The following table contains mean nearest-neighbour distance, surface energy and minimum direct gap for 10 films that contain sulfur. The values were calculated with GPAW 26.7.0 at the r2SCAN level.

```
crystal         crystal structure    film  mean nearest-neighbour distance (Å)  surface energy (J/m²)  minimum direct gap (eV)
MgS(001)                rock salt  10.4 Å                                 2.56                   0.49                      4.0
Li2S(110)            antifluorite  10.1 Å                                 2.42                   0.59                      3.9
CsLiS(11-20)             P6_3/mmc   6.4 Å                                 2.64                   0.36                      2.4
Rb2S(111)            antifluorite   4.5 Å                                 3.37                   0.18                      2.3
ZnGa2S4(101)                I-42m  18.6 Å                                 2.27                   0.64                      2.3
ZnCdSeS(010)               Pmc2_1   7.0 Å                                 2.40                   0.41                      2.2
Cd2SeS(100)                Pmn2_1   8.4 Å                                 2.52                   0.40                      1.9
Ga2SeS(110)                Pmn2_1  10.4 Å                                 2.34                   0.52                      1.8
CdPbSeS(11-20)               P3m1   6.1 Å                                 2.60                   0.38                      1.6
Ga2GeS(110)                 I-42d   7.9 Å                                 2.40                   0.67                      1.4
```

Crystals with a larger mean nearest-neighbour distance tend to have a lower surface energy. An exception is formed by Li2S(110) and ZnCdSeS(010): the mean nearest-neighbour distance of Li2S(110) (2.42 Å) is larger than that of ZnCdSeS(010) (2.40 Å), yet its surface energy (0.59 J/m²) is higher than that of ZnCdSeS(010) (0.41 J/m²). The highest surface energy in the table is found for Ga2GeS(110) (0.67 J/m²), the lowest for Rb2S(111) (0.18 J/m²). The 3 crystals that contain gallium have a mean surface energy of 0.61 J/m², the others one of 0.40 J/m².